Listed below are 10 point defects in crystals that contain indium together with their outward shift of the neighbours and gap between filled and empty levels. These values were obtained from r2SCAN calculations in VASP 6.6.1.

```
crystal       crystal structure                                                       defect  mean outward shift of neighbours (Å)  gap between filled and empty levels (eV)
Al2InSbAs2                 Imm2  Al-on-As antisite (next to 2 Al and 2 In), cell of 30 atoms                                 0.034                                      0.00
Al2InSb3                     Cm                   In vacancy (site 1 of 2), cell of 23 atoms                                −0.195                                      0.00
Al3Ga2In2Sb7                R3m                   In vacancy (site 1 of 2), cell of 41 atoms                                −0.412                                      0.00
Al2Ga2InN5                  R3m          N vacancy (next to 3 Ga and 1 In), cell of 29 atoms                                −0.069                                      0.00
ScGa2InO6                    R3                   Ga vacancy (site 1 of 2), cell of 39 atoms                                 0.223                                      0.31
GaInN2                      R3m                                 Ga vacancy, cell of 27 atoms                                 0.318                                      0.53
Ga2In2AsP3                  R3m   In-on-Ga antisite (next to 1 As and 3 P), cell of 32 atoms                                 0.117                                      0.66
AlIn2As2P                  Imm2                          As-on-In antisite, cell of 30 atoms                                −0.009                                      0.76
AlGaIn2O6                    Cm                    O vacancy (site 2 of 6), cell of 29 atoms                                 0.744                                      2.04
Al2GaInO6                    R3            In-on-Al antisite (site 2 of 2), cell of 40 atoms                                 0.167                                      3.81
```

In general, crystals with a larger outward shift of the neighbours also have a larger gap between filled and empty levels, although the relation is not strict. The tendency is not followed by the Ga vacancy in ScGa2InO6 and the As-on-In antisite in AlIn2As2P. Here the Ga vacancy in ScGa2InO6 has the larger outward shift of the neighbours, 0.223 Å compared with −0.009 Å, while its gap between filled and empty levels of 0.31 eV is smaller than the value of 0.76 eV for the As-on-In antisite in AlIn2As2P. For the 3 crystals in the table that contain oxygen, the mean gap between filled and empty levels amounts to 2.05 eV. The remaining crystals average 0.28 eV.